Listed here are 12 films that contain bismuth together with their surface energy and mean nearest-neighbour distance, each obtained from a SevenNet-0 calculation in SevenNet 0.13.0.

| crystal | crystal structure | film | surface energy (J/m²) | mean nearest-neighbour distance (Å) |
|---|---|---|---|---|
| CaBi2(001) | Cmcm | 11.3 Å | 0.320 | 3.17 |
| ScBi(001) | rock salt | 15.0 Å | 0.497 | 2.97 |
| BaPd2BiSb(010) | Pmm2 | 17.1 Å | 0.429 | 2.87 |
| PtBi2(001) | Pa-3 | 13.4 Å | 0.266 | 2.81 |
| BiAsSe(110) | Pnma | 3.5 Å | 0.189 | 2.57 |
| Bi2SO2(100) | I4/mmm | 5.7 Å | 0.666 | 2.39 |
| NaBiF6(001) | Fm-3m | 8.6 Å | 0.020 | 2.07 |
| AlBiO3(11-20) | R-3 | 7.6 Å | 0.614 | 1.93 |
| TaBiO4(110) | I4_1/amd | 5.3 Å | 0.531 | 1.93 |
| Bi2SeO6(110) | Ccce | 5.3 Å | 0.175 | 1.90 |
| BiVO4(110) | I4_1/amd | 7.8 Å | 0.510 | 1.85 |
| BiPO4(001) | Cmcm | 14.4 Å | 0.302 | 1.69 |

No clear connection between the surface energy and the mean nearest-neighbour distance can be seen among these crystals. The surface energy ranges from 0.020 J/m² for NaBiF6(001) to 0.666 J/m² for Bi2SO2(100). Averaged over the 6 crystals that contain oxygen, the surface energy is 0.466 J/m², compared with 0.287 J/m² for the rest.